The table below lists the distance to the site's neighbours, change in volume per atom and maximum gap near the Fermi level of 10 point defects in crystals that contain gallium, all calculated with r2SCAN+rVV10 in the unnamed plane-wave code.

```
crystal,crystal structure,defect,mean distance to neighbours (Å),change in volume (%),max. gap near the Fermi level (eV)
GaAs,zinc blende,"Sn-doped, cell of 32 atoms",2.634,2.57,0.8
Ga5In2As2P5,R3m,25% Se,2.522,1.42,0.2
AlGa3P4,P-43m,"Sn-doped, cell of 32 atoms",2.517,1.31,1.7
Ga3InTeSe3,P3m1,"Sn-doped, cell of 32 atoms",2.648,1.40,0.5
GaSb,zinc blende,"Be-doped, cell of 32 atoms",2.458,-1.80,0.7
GaTlSeS,P-6m2,12.5% Pb,2.943,2.23,0.3
InGaZnO4,R3m,"Co-doped, cell of 28 atoms",1.977,-3.51,1.6
NbGaO4,C2/m,"Sn-doped, cell of 36 atoms",2.047,2.05,3.7
LaGaO3,R-3c,"Sn-doped, cell of 40 atoms",2.098,3.41,3.9
Ga3InAs4,Amm2,"Zn-doped, cell of 32 atoms",2.414,-1.78,0.5
```

Sn-doped LaGaO3 has the largest maximum gap near the Fermi level in the table, at 3.9 eV, while Ga5In2As2P5 with 25% Se has the smallest maximum gap near the Fermi level, at 0.2 eV. There is a general tendency here: where the maximum gap near the Fermi level is larger, the distance to the site's neighbours is usually smaller. One exception is Sn-doped GaAs against Zn-doped Ga3InAs4: Sn-doped GaAs has the larger maximum gap near the Fermi level (0.8 eV against 0.5 eV), yet its distance to the site's neighbours is larger, at 2.634 Å compared with 2.414 Å. Of the crystals in the table, 3 contain oxygen. Their mean maximum gap near the Fermi level is 3.1 eV, while that of the others is 0.7 eV.